Lattice parameter a and bulk modulus for a set of crystals of space group I4/mmm that contain silicon

For 7 crystals of space group I4/mmm that contain silicon, I calculated the lattice parameter a and bulk modulus with PBE in the unnamed plane-wave code. The results are in the table below.

```
crystal,a (Å),bulk modulus (GPa)
Pd2Si,3.9833,159
YScSi,4.2212,74
CoSi2,3.2024,171
TaW3Si8,4.5827,208
WSi2,3.2289,218
MnSi2,3.1042,188
Pt2Si,3.9691,205
```

The bulk modulus is highest for WSi2 and lowest for YScSi, at 218 GPa and 74 GPa. In this table, the bulk modulus and the lattice parameter a do not appear to be related in any clear way.